This table holds calculated maximum zone-centre phonon frequency without LO shift, lattice parameter a and band gap for 18 crystals of space group P6_3mc. The method was LDA, run in CP2K. The mean atomic mass is not a calculated result. It follows directly from the formula.

\begin{tabular}{lrrrr}
\hline
crystal & max. phonon at Γ, no LO shift (cm⁻¹) & mean atomic mass (u) & a (Å) & band gap (eV) \\
\hline
HgPbTe2 & 144 & 165.7 & 4.528 & 0.40 \\
ZnPbTe2 & 215 & 131.9 & 4.260 & 0.21 \\
CsSnAs & 213 & 108.8 & 4.164 & 0.38 \\
In2TeSe & 217 & 109.1 & 4.131 & 0.00 \\
HgS & 294 & 116.3 & 4.123 & 0.00 \\
ZnHgSe2 & 236 & 106.0 & 4.109 & 0.00 \\
RbSnAs & 219 & 93.0 & 4.100 & 0.33 \\
ZnHgS2 & 344 & 82.5 & 3.911 & 0.32 \\
Ga2TeSe & 296 & 86.5 & 3.892 & 0.30 \\
Al2TeSe & 447 & 65.1 & 3.875 & 0.78 \\
CaHgSO & 527 & 72.2 & 3.804 & 0.69 \\
GaInSeS & 306 & 73.9 & 3.766 & 0.74 \\
ZnS & 352 & 48.7 & 3.750 & 2.09 \\
GaInS2 & 333 & 62.2 & 3.670 & 0.89 \\
MoTeSe & 325 & 100.8 & 3.390 & 0.56 \\
MoSeS & 447 & 69.0 & 3.195 & 0.65 \\
GeC & 794 & 42.3 & 3.180 & 2.36 \\
TiSiC2 & 814 & 25.0 & 3.141 & 1.10 \\
\hline
\end{tabular}

Compare the mean atomic mass with the maximum zone-centre phonon frequency without LO shift. In most cases the crystal whose mean atomic mass is higher has the lower maximum zone-centre phonon frequency without LO shift. CaHgSO is an exception. Its mean atomic mass is higher than that of ZnS (72.2 u against 48.7 u). Yet its maximum zone-centre phonon frequency without LO shift is higher: 527 cm⁻¹ against 352 cm⁻¹. The same happens with HgS and CsSnAs. Of the two, HgS has the higher mean atomic mass: 116.3 u as against 108.8 u. But the maximum zone-centre phonon frequency without LO shift of HgS is higher than that of CsSnAs, at 294 cm⁻¹ as against 213 cm⁻¹. Down one group of the periodic table the maximum zone-centre phonon frequency without LO shift falls step by step: Al2TeSe 447 cm⁻¹, Ga2TeSe 296 cm⁻¹, In2TeSe 217 cm⁻¹.